### A table of degree of spin polarisation near the Fermi level and volume per atom for crystals that contain iron

We report the degree of spin polarisation near the Fermi level and volume per atom of 11 crystals that contain iron, calculated at the r2SCAN level with VASP.

| crystal | degree of spin polarisation (%) | volume per atom (Å³) |
|---|---|---|
| Fe3Pb (Fm-3m) | 71 | 14.69 |
| InFe5 (Cmmm) | 44 | 13.28 |
| Mn5FeSi2 (Amm2) | 35 | 12.52 |
| Fe4Co3Pd (Cmmm) | 63 | 12.07 |
| ZnFe5 (Cmmm) | 39 | 11.95 |
| FeCu3 (Cu3Au type) | 73 | 11.85 |
| ZnFe6Si (R-3m) | 60 | 11.66 |
| AlFe6SnC2 (Fm-3m) | 46 | 11.38 |
| FeCo3 (Cu3Au type) | 58 | 11.05 |
| InFeO3 (cubic perovskite) | 29 | 10.76 |
| Fe3C (R-3c) | 54 | 10.21 |

The tabulated values show no consistent link between degree of spin polarisation near the Fermi level and volume per atom.